For 8 crystals that contain scandium, the bulk modulus, elastic constant C33 and elastic constant C13 were calculated with MACE-MPA-0, using MACE 0.3.16. The results are gathered in the table below.

```
crystal    structure  bulk modulus (GPa)  C33 (GPa)  C13 (GPa)
LuSc3AlN5        R3m              204.87      456.1      87.40
YScTi2O6       P-3m1              175.54      248.6     125.18
LuSc3O6           R3              163.58      235.6      97.69
Sc2AlGaN4       P3m1              153.47      211.0     115.29
MgSc2O4          R3m              132.54      188.2      76.36
ScAsO4        I4_1/a              154.05      180.7      99.93
ScZnTl      P6_3/mmc               75.19      125.7      40.03
Sc2CuAgS4        I-4               58.89       73.5      57.16
```

- Of all the crystals listed, LuSc3AlN5 has the highest bulk modulus, at 204.87 GPa. The lowest bulk modulus belongs to Sc2CuAgS4, at 58.89 GPa.
- If we compare the elastic constant C33 with the bulk modulus, we see a general tendency for a higher elastic constant C33 to come with a higher bulk modulus.
- An exception is Sc2AlGaN4. Its elastic constant C33 (211.0 GPa) is higher than that of ScAsO4 (180.7 GPa), while its bulk modulus (153.47 GPa) is lower than that of ScAsO4 (154.05 GPa).